# Table of estimated Vickers hardness, heat capacity at 300 K and lattice thermal conductivity at 300 K, crystals that contain indium

Below are 13 crystals that contain indium. For each, estimated Vickers hardness, heat capacity at 300 K and lattice thermal conductivity at 300 K were calculated with PET-OMAD-S, using UPET.

```
crystal       structure  estimated Vickers hardness (GPa)  isobaric heat capacity at 300 K (J/(K·mol of atoms))  lattice thermal conductivity at 300 K (W/(m K))
GaInN2            P-4m2                              10.6                                                  19.0                                            81.82
AlIn3P4            P3m1                               4.8                                                  22.3                                            29.68
In2AsP            I-42d                               4.3                                                  23.3                                            31.59
AlGa2InAs4        P-4m2                               4.8                                                  23.3                                            14.21
AlIn2As3          I-4m2                               4.1                                                  23.4                                            12.54
In4AsP3           P-43m                               4.5                                                  23.0                                            39.87
AlIn2P3            Imm2                               5.0                                                  22.1                                            28.28
InSb        zinc blende                               3.5                                                  24.2                                            13.87
GaIn3P4           P-43m                               4.9                                                  22.5                                            41.73
GaInAs2           P-4m2                               4.4                                                  23.7                                            15.67
Al3InP4           P-43m                               5.7                                                  21.3                                            26.14
AlIn2P3           I-4m2                               5.1                                                  22.1                                            29.21
Al2InSbP2         I-4m2                               4.7                                                  22.2                                            23.12
```

The heat capacity at 300 K is highest for InSb (24.2 J/(K·mol of atoms)) and lowest for GaInN2 (19.0 J/(K·mol of atoms)). Crystals with a higher estimated Vickers hardness mostly have a lower heat capacity at 300 K.

GaIn3P4 does not follow this. Its estimated Vickers hardness is higher than that of Al2InSbP2, 4.9 GPa against 4.7 GPa. Yet its heat capacity at 300 K is higher: 22.5 J/(K·mol of atoms) against 22.2 J/(K·mol of atoms). 5 crystals contain arsenic. Their mean heat capacity at 300 K is 23.3 J/(K·mol of atoms). For the others it is 22.0 J/(K·mol of atoms).